Calculations with LAK in VASP 6.6.1 were carried out for 10 crystals that contain tellurium, and the resulting net spin moment per atom, degree of spin polarisation near the Fermi level and density of states near the Fermi level are tabulated below. All structures had been relaxed with PBE before the values were calculated. Unlike the other values, the mean atomic mass is obtained from the formula alone.

| crystal | structure | net moment per atom (μB) | mean atomic mass (u) | degree of spin polarisation (%) | DOS within 0.2 eV of the Fermi level (states/eV per atom) |
|---|---|---|---|---|---|
| KTiTeO | Pmm2 | 0.26 | 57.64 | 52.61 | 0.18 |
| Ni2TeO | P2_1/m | 0.09 | 65.25 | 56.83 | 0.40 |
| LaTiTeO2 | P4/mmm | 0.12 | 69.28 | 62.12 | 0.35 |
| CoPb2TeO6 | Fm-3m | 0.30 | 69.69 | 100.00 | 0.63 |
| NaLiMn2Te4 | Pm | 1.00 | 81.28 | 97.10 | 0.27 |
| MnCuTe2 | R-3m | 1.01 | 93.42 | 79.38 | 0.27 |
| Cr3Te4 | C2/m | 1.43 | 95.20 | 98.53 | 0.27 |
| CrAuTe2 | P-3m1 | 0.80 | 126.04 | 34.84 | 0.32 |
| TbTe | rock salt | 2.95 | 143.26 | 70.59 | 1.77 |
| TbTe | WC type | 3.34 | 143.26 | 83.29 | 2.93 |

The mean atomic mass mostly increases along with the net spin moment per atom. MnCuTe2 does not follow this tendency. Compared with CrAuTe2, it has the larger net spin moment per atom (1.01 μB against 0.80 μB), but the lower mean atomic mass (93.42 u against 126.04 u). The largest net spin moment per atom in the table is found for TbTe (WC type) (3.34 μB), the smallest for Ni2TeO (0.09 μB).